Listed here are 6 crystals of space group Pm-3m that contain nitrogen with their formation energy and lattice parameter a, all calculated at the TPSS level using VASP.

```
crystal,formation energy (eV/atom),a (Å)
V4CN3,-0.9221,4.12
Ti4CN3,-1.6499,4.26
Hf4CN3,-1.7127,4.55
Sc4CN3,-1.5822,4.55
Zr4CN3,-1.6885,4.62
In4CN3,0.5164,4.72
```

Of these crystals, In4CN3 has the highest formation energy, at 0.5164 eV/atom, whilst Hf4CN3 has the lowest formation energy, at -1.7127 eV/atom. The values give no clear sign that lattice parameter a and formation energy are connected in this set. The formation energy decreases step by step along Ti4CN3 -1.6499 eV/atom, Zr4CN3 -1.6885 eV/atom, Hf4CN3 -1.7127 eV/atom, in which only one element changes down its group.